**Calculated band gap, elastic constant C33 and volume per atom for crystals that contain oxygen**

Here we compare band gap, elastic constant C33 and volume per atom for 12 crystals that contain oxygen. The values come from calculations with PBE, run in the unnamed code.

```
crystal     structure  band gap (eV)  C33 (GPa)  volume per atom (Å³)
SiO2           rutile           5.04     690.66                 8.047
SiGeO4        P-42_1m           2.65     593.50                 8.866
AlGa2InO6          R3           2.43     290.06                10.403
HfTiAlCuO6         R3           1.08     238.04                10.573
RuO2           rutile           0.00     526.97                10.636
BaHfFe2O6      P4/mmm           0.00     288.12                11.115
LaSc2AlO6          R3           4.21     228.83                12.241
BaSr2Ti3O9      P-3m1           1.81     317.17                12.466
Ba2GaSbO6      P4/mmm           0.00     170.13                13.756
LaZr2CuO6      P4/mmm           0.75     293.29                13.976
Y2O3             R-3c           4.51     174.35                14.778
LiAg3O2          R-3m           0.89      85.10                16.737
```

As a rule, a larger volume per atom goes with a lower elastic constant C33. Some crystals may not follow it. One exception is BaSr2Ti3O9 compared with HfTiAlCuO6. The volume per atom of BaSr2Ti3O9 is larger (12.466 Å³ against 10.573 Å³). Its elastic constant C33, 317.17 GPa, is still higher than the 238.04 GPa of HfTiAlCuO6.

Calculations of this kind do not show whether all of these crystals can be made. Some exist only on paper.